We start from 13 crystals that contain hafnium. For each of them the table gives the density and volume per atom, calculated at the rev-vdW-DF2 level with CP2K 2026.2.

```json
[
  {"crystal": "HfPbCO", "structure": "P3m1", "density (g/cm³)": 9.3, "volume per atom (Å³)": 18.524},
  {"crystal": "Hf2Se3S", "structure": "P3m1", "density (g/cm³)": 7.2, "volume per atom (Å³)": 24.026},
  {"crystal": "Hf5Pt3Si8", "structure": "Pm", "density (g/cm³)": 10.7, "volume per atom (Å³)": 16.459},
  {"crystal": "HfSi5N8", "structure": "I-4", "density (g/cm³)": 4.8, "volume per atom (Å³)": 10.592},
  {"crystal": "ZrHfBr3Cl3", "structure": "P-62m", "density (g/cm³)": 4.5, "volume per atom (Å³)": 28.381},
  {"crystal": "HfSe2", "structure": "P4_2/nmc", "density (g/cm³)": 7.9, "volume per atom (Å³)": 23.646},
  {"crystal": "ZrHf3Se8", "structure": "P2/m", "density (g/cm³)": 6.9, "volume per atom (Å³)": 25.356},
  {"crystal": "HfSn3Se8", "structure": "P-3m1", "density (g/cm³)": 6.0, "volume per atom (Å³)": 26.695},
  {"crystal": "HfPdBi", "structure": "I4mm", "density (g/cm³)": 12.2, "volume per atom (Å³)": 22.354},
  {"crystal": "Hf2P3I3", "structure": "Pm", "density (g/cm³)": 5.7, "volume per atom (Å³)": 30.318},
  {"crystal": "Li2HfF6", "structure": "P-31m", "density (g/cm³)": 5.1, "volume per atom (Å³)": 11.106},
  {"crystal": "HfTi2NbO8", "structure": "Pmmm", "density (g/cm³)": 6.0, "volume per atom (Å³)": 11.394},
  {"crystal": "HfO2", "structure": "CdI2 type", "density (g/cm³)": 8.6, "volume per atom (Å³)": 13.512}
]
```

We looked for a link between the volume per atom and the density in this table and found none that is clear. Recall that density equals mean atomic mass over volume per atom. Taking the mass in u and the volume in Å³, we multiply by 1.6605 to obtain g/cm³.